This page collects 14 crystals that contain oxygen together with their effective electron mass and band gap, which we calculated with r2SCAN using the unnamed plane-wave code. Before these calculations, all structures were relaxed with PBE.

| crystal | structure | electron mass (mₑ) | band gap (eV) |
|---|---|---|---|
| LaLuSc2Al4O12 | C2/m | 1.28 | 4.2 |
| ZnSnO3 | C2/m | 0.27 | 2.1 |
| ScInO3 | P-3m1 | 0.46 | 1.1 |
| HfO2 | P2_1/c | 1.51 | 4.5 |
| La2YAlO6 | P4/mmm | 0.74 | 2.3 |
| WMoO6 | Cmmm | 0.26 | 0.5 |
| AuAsO2 | R-3m | 0.42 | 0.4 |
| MgHfO3 | Cm | 1.65 | 4.2 |
| ScAgSO | I-4m2 | 0.36 | 0.6 |
| Mg4HgO5 | R-3m | 0.46 | 1.6 |
| Lu4NbInO10 | Cc | 0.51 | 3.3 |
| TiWO5 | Pmn2_1 | 0.84 | 1.5 |
| SrCaHf2O6 | Pmm2 | 0.66 | 4.3 |
| Lu2TaNbO8 | P2 | 3.53 | 4.1 |

There is a general tendency for the band gap to be larger in crystals whose effective electron mass is larger, with some exceptions. One exception to this is ScInO3, which has a larger effective electron mass than ZnSnO3 (0.46 mₑ against 0.27 mₑ), yet its band gap of 1.1 eV is smaller than the 2.1 eV of ZnSnO3. Averaged over the 3 crystals that contain lutetium, the effective electron mass is 1.77 mₑ, compared with 0.69 mₑ for the rest.